Below you'll find formation energies for 13 crystals that contain germanium. These are calculated values (PBEsol, run in Quantum ESPRESSO). Mean atomic mass is just worked out from the formula, so it isn't a computed result like the other columns. Calculations of this kind can't show whether all of these crystals can be made. A few of them exist only on paper so far.

```
crystal            mean atomic mass (u)  formation energy (eV/atom)
Pt2SiGe (Pmn2_1)                  122.7                       −0.62
Y2Ge2O7 (C2/m)                     39.6                       −2.69
Mg2SiGeO6 (Cc)                     24.5                       −2.55
Fe3Ge (Fm-3m)                      60.0                       −0.15
Hf3TiGe4 (Cmmm)                   109.2                       −0.61
Ge3Sn3N8 (R-3m)                    49.0                        0.05
SiGe6Sn3 (R3m)                     82.0                        0.06
ZrTi2NbGe4 (Pmmm)                  71.3                       −0.51
GeSn (P2)                          95.7                        0.10
Pt2Ru2SiGe (R3m)                  115.5                       −0.31
PdRuGe2 (Pmc2_1)                   88.2                       −0.42
ZnGeN2 (R3m)                       41.5                       −0.14
Hf3Rh3SiGe2 (P-6)                 113.1                       −0.98
```

- Comparing the formation energy with the mean atomic mass across the table, there is no clear pattern.
- The mean formation energy is 0.07 eV/atom among the 3 crystals that contain tin and −0.90 eV/atom among the remaining ones.
- At the top end for formation energy is GeSn with 0.10 eV/atom. At the bottom is Y2Ge2O7 with −2.69 eV/atom.